Below you find the density and volume per atom for 21 crystals of two elements. The numbers are calculated values. We used EAM in LAMMPS. No calculation is behind the mean atomic mass. You can read it off the formula.

```
crystal               density (g/cm³)  volume per atom (Å³)  mean atomic mass (u)
Cu3Pt (Fm-3m)                  13.315                  12.0                  96.4
Co2Pd (I4/mmm)                  9.885                  12.6                  74.8
CoPt (P4/nmm)                  16.323                  12.9                 127.0
Al4Cu (Immm)                    3.980                  14.3                  34.3
Pd5Pt (Pmmm)                   13.726                  14.7                 121.2
Al2Co (antifluorite)            4.207                  14.9                  37.6
WMo3 (Cmme)                    12.467                  15.7                 117.9
W2Mo3 (Fmmm)                   13.822                  15.8                 131.1
WMo2 (Cmmm)                    13.156                  15.8                 125.2
TiMo7 (C2/m)                    9.442                  15.8                  89.9
AgPd (P4/nmm)                  11.227                  15.8                 107.1
PtW (R-3m)                     19.562                  16.1                 189.5
AuPd (CsCl type)               15.655                  16.1                 151.7
TaMo3 (Immm)                   12.077                  16.1                 117.2
Al7Cu (P-6m2)                   3.216                  16.3                  31.6
ZrCu (P4/nmm)                   7.787                  16.5                  77.4
TiAl3 (Pmm2)                    3.191                  16.8                  32.2
AlAg (Pmma)                     6.636                  16.9                  67.4
TiW3 (Ama2)                    14.565                  17.1                 149.8
TiTa (P-3m1)                   10.691                  17.8                 114.4
ZrMo (CsCl type)                8.362                  18.6                  93.6
```

Compare the mean atomic mass with the density. On the whole, a higher mean atomic mass comes with a higher density. The tendency does not always hold. For TaMo3 the mean atomic mass is 117.2 u, for Cu3Pt it is 96.4 u. The density of TaMo3 is 12.077 g/cm³, which is lower than the 13.315 g/cm³ of Cu3Pt.

The atoms of TaMo3 are heavier, but TaMo3 is the less dense of the two. They take up more room: 16.1 Å³ per atom, against 12.0 Å³ for Cu3Pt. Density is mean atomic mass over volume per atom, so the extra room outweighs the extra mass. Compare TiW3 with CoPt as well. For TiW3, the mean atomic mass is higher: 149.8 u against 127.0 u. The density of TiW3 is lower all the same, with 14.565 g/cm³ against 16.323 g/cm³. Although TiW3 has the heavier atoms, CoPt is denser. What decides it is the volume per atom, 17.1 Å³ in TiW3 against 12.9 Å³ in CoPt. The density spans a range from 3.191 g/cm³ for TiAl3 to 19.562 g/cm³ for PtW.